# Calculated density and volume per atom of crystals of space group Cmc2_1

Calculated values of the density and volume per atom for 10 crystals of space group Cmc2_1 are summarized below. The calculations used PET-MAD-S 1.6 as implemented in UPET 0.3.1. The mean atomic mass needs no calculation, since it follows from the chemical formula alone.

| crystal | density (g/cm³) | mean atomic mass (u) | volume per atom (Å³) |
|---|---|---|---|
| NaSi2N3 | 3.2 | 20.20 | 10.5 |
| BaMo2Se2O11 | 4.5 | 41.45 | 15.4 |
| Al2InN3 | 4.9 | 35.13 | 11.9 |
| BaZnF4 | 5.2 | 46.45 | 14.8 |
| Ga3PN2 | 5.4 | 44.69 | 13.8 |
| Ga3AsN2 | 6.0 | 52.02 | 14.4 |
| AlIn2N3 | 6.1 | 49.77 | 13.6 |
| Ga3SbN2 | 6.4 | 59.82 | 15.6 |
| CsLaCdN2 | 6.4 | 82.45 | 21.3 |
| PdBi | 12.2 | 157.70 | 21.5 |

- Of all entries, PdBi shows the largest volume per atom and NaSi2N3 the smallest, at 21.5 Å³ and 10.5 Å³ respectively.
- The volume per atom and the mean atomic mass broadly rise together: a larger volume per atom usually goes with a higher mean atomic mass.
- Compared with AlIn2N3, BaMo2Se2O11 has a larger volume per atom (15.4 Å³ versus 13.6 Å³) but a mean atomic mass that is lower (41.45 u versus 49.77 u), contrary to the general tendency.
- The volume per atom rises steadily through the series Ga3PN2 13.8 Å³, Ga3AsN2 14.4 Å³, Ga3SbN2 15.6 Å³, in which one element moves down its group.
- CsLaCdN2 and PdBi have nearly the same volume per atom, 21.3 Å³ and 21.5 Å³, but clearly different mean atomic masses, 82.45 u and 157.70 u.